The table below gives the distance to the site's neighbours and maximum gap near the Fermi level of 9 iodine-doped crystals, calculated with PBEsol in the unnamed plane-wave code.

| crystal | crystal structure | defect | mean distance to neighbours (Å) | max. gap near the Fermi level (eV) |
|---|---|---|---|---|
| AuBr | – | I-doped, sheet, cell of 36 atoms | 2.6028 | 1.999 |
| Zn5Be2Se3S4 | R3m | I-doped, cell of 42 atoms | 2.7563 | 1.583 |
| Mg2ZnCdSe4 | I-42m | I-doped, cell of 32 atoms | 2.9169 | 1.509 |
| ZnTe | wurtzite | I-doped, cell of 36 atoms | 2.8413 | 1.237 |
| In2Se3 | – | I-doped, sheet, cell of 30 atoms | 3.1085 | 1.214 |
| PtGeSe2S2 | – | I-doped, sheet, cell of 36 atoms | 2.8171 | 0.947 |
| SnS2 | Fd-3m | I-doped, cell of 48 atoms | 3.0061 | 0.943 |
| Zn3Cd3TeSe5 | P3m1 | I-doped, cell of 36 atoms | 2.9289 | 0.345 |
| Sn3TeSe8 | – | I-doped, sheet, cell of 36 atoms | 3.1100 | 0.340 |

The largest distance to the site's neighbours in the table belongs to I-doped Sn3TeSe8, at 3.1100 Å, and the smallest to I-doped AuBr, at 2.6028 Å. As a rule, the crystals with a larger maximum gap near the Fermi level have a smaller distance to the site's neighbours, though the rule is not strict. The tendency does not hold everywhere. Take I-doped Mg2ZnCdSe4 and I-doped PtGeSe2S2: I-doped Mg2ZnCdSe4 has the larger maximum gap near the Fermi level, 1.509 eV against 0.947 eV, but its distance to the site's neighbours of 2.9169 Å is larger than the 2.8171 Å of I-doped PtGeSe2S2.